Calculated substitution energy, distance to the site's neighbours and change in volume per atom of point defects in crystals that contain aluminium

For this exercise we took 13 point defects in crystals that contain aluminium and calculated their substitution energy, distance to the site's neighbours and change in volume per atom with PBEsol, using VASP. The results are in the table.

| crystal | crystal structure | defect | substitution energy (eV) | mean distance to neighbours (Å) | change in volume (%) |
|---|---|---|---|---|---|
| AlGaO3 | C2/m | Cd-doped, cell of 30 atoms | 7.273 | 2.217 | 4.25 |
| Al2GaInN4 | P-42m | Hg-doped, cell of 32 atoms | 6.225 | 2.246 | 2.89 |
| AlAgS2 | I-42d | Pb-doped, cell of 32 atoms | 2.958 | 2.652 | 3.25 |
| Al2InN3 | P3m1 | Ge-doped, cell of 36 atoms | 2.935 | 1.912 | 0.23 |
| ScAl3C3 | P6_3/mmc | Sn-doped, cell of 42 atoms | 2.365 | 2.172 | 1.43 |
| Sc6AlInC2 | P4/mmm | W-doped, cell of 30 atoms | 1.646 | 2.110 | −2.04 |
| Al4Bi2O9 | Pbam | Pb-doped, cell of 30 atoms | 1.575 | 2.276 | −0.10 |
| AlP | zinc blende | Si-doped, cell of 32 atoms | 1.568 | 2.280 | −1.11 |
| Al4CuPt3 | R3 | In-doped, cell of 32 atoms | 1.524 | 2.713 | 1.67 |
| Al3GaIn2N6 | Cm | Zn-doped, cell of 36 atoms | 1.148 | 2.033 | −1.47 |
| GaAl3As4 | P-43m | Zn-doped, cell of 32 atoms | 0.839 | 2.440 | −0.20 |
| AlPt3 | P4/mbm | Ni-doped, cell of 32 atoms | 0.217 | 2.674 | −0.97 |
| TiNb3Al2C2 | P3m1 | Ge-doped, cell of 32 atoms | −0.319 | 2.945 | −0.43 |

As a rule, a higher substitution energy went along with a larger change in volume per atom in this table. The rule was a tendency, and it had exceptions. Not all crystals followed this. Compared with Zn-doped GaAl3As4, W-doped Sc6AlInC2 had a higher substitution energy, 1.646 eV against 0.839 eV, and still a smaller change in volume per atom, −2.04 % against −0.20 %. Among the crystals, 4 contain gallium. Their mean substitution energy was 3.871 eV, while the others had a mean substitution energy of 1.608 eV.

The defects we considered were neutral. Their energies referred to atoms exchanged with the pure elements.